**Table of computed longitudinal speed of sound, density, transverse speed of sound and Young's modulus for crystals that contain tantalum**

This table collects the calculated longitudinal speed of sound, density, transverse speed of sound and Young's modulus of 10 crystals that contain tantalum. SevenNet 0.13.0 serves for all calculations, which use SevenNet-l3i5.

| crystal | structure | longitudinal speed of sound (km/s) | density (g/cm³) | transverse speed of sound (km/s) | Young's modulus (GPa) |
|---|---|---|---|---|---|
| TaNbC2 | P4/mmm | 6.945 | 10.91 | 3.9 | 414.46 |
| TaNb3N4 | P2_1/m | 6.527 | 9.63 | 3.2 | 263.06 |
| SrTa2PbO6 | Fm-3m | 5.426 | 9.19 | 2.7 | 178.53 |
| LuTaO4 | Cmc2_1 | 4.625 | 8.67 | 2.5 | 138.68 |
| Ta3Nb3Fe7 | R3m | 5.104 | 10.97 | 2.5 | 179.80 |
| Ta5NbFe7 | R3m | 4.945 | 12.62 | 2.4 | 195.12 |
| LuTaO4 | Pnc2 | 4.632 | 9.16 | 2.3 | 132.45 |
| TaCoIr | Imma | 5.021 | 16.67 | 2.3 | 239.97 |
| Ta2Nb4Se15 | Cm | 3.350 | 5.56 | 1.8 | 45.32 |
| Ta6Nb | C2/m | 3.790 | 15.26 | 1.1 | 55.39 |

A higher longitudinal speed of sound mostly goes with a higher Young's modulus in this set. The trend does not hold for SrTa2PbO6 and Ta5NbFe7. Although the longitudinal speed of sound of SrTa2PbO6 is higher (5.426 km/s against 4.945 km/s), its Young's modulus is lower (178.53 GPa against 195.12 GPa). The highest Young's modulus belongs to TaNbC2 (414.46 GPa) and the lowest Young's modulus to Ta2Nb4Se15 (45.32 GPa).